### Computed outward shift of the neighbours and maximum shift of a host atom of iron vacancies in crystals that contain oxygen

Below are 12 iron vacancies in crystals that contain oxygen. Their outward shift of the neighbours and maximum shift of a host atom come from PBEsol calculations carried out in the unnamed plane-wave code.

| crystal | crystal structure | defect | mean outward shift of neighbours (Å) | max. shift of a host atom (Å) |
|---|---|---|---|---|
| InFe3O6 | R3 | Fe vacancy (site 1 of 3), cell of 39 atoms | 0.128 | 0.3 |
| MgFe4GeO8 | F-43m | Fe vacancy, cell of 27 atoms | 0.194 | 0.3 |
| CaFeSO | P6_3mc | Fe vacancy, cell of 31 atoms | 0.394 | 0.4 |
| FeSbO4 | Cmmm | Fe vacancy, cell of 23 atoms | 0.118 | 0.2 |
| BiFeO3 | R3c | Fe vacancy, cell of 39 atoms | 0.168 | 0.3 |
| Fe2O3 | R-3c | Fe vacancy, cell of 39 atoms | 0.078 | 0.2 |
| Sr2Fe2Se2OF2 | I4/mmm | Fe vacancy, cell of 35 atoms | 0.170 | 0.3 |
| CaFeSeO | Pnma | Fe vacancy, cell of 31 atoms | 0.222 | 0.3 |
| TiFeO3 | R-3 | Fe vacancy, cell of 39 atoms | 0.115 | 0.2 |
| LuScFe4O8 | C2/m | Fe vacancy (site 1 of 2), cell of 27 atoms | 0.224 | 0.4 |
| Cr2FeO4 | spinel | Fe vacancy, cell of 27 atoms | 0.093 | 0.1 |
| LiLa2FeO6 | R-3 | Fe vacancy, cell of 39 atoms | 0.024 | 0.1 |

A larger outward shift of the neighbours tends to go with a larger maximum shift of a host atom in this table. The tendency does not hold for the Fe vacancy in Cr2FeO4 and the Fe vacancy in Fe2O3. Although the Fe vacancy in Cr2FeO4 has the larger outward shift of the neighbours, 0.093 Å compared with 0.078 Å, its maximum shift of a host atom of 0.1 Å is smaller than the 0.2 Å of the Fe vacancy in Fe2O3. The outward shift of the neighbours ranges from 0.024 Å for the Fe vacancy in LiLa2FeO6 to 0.394 Å for the Fe vacancy in CaFeSO.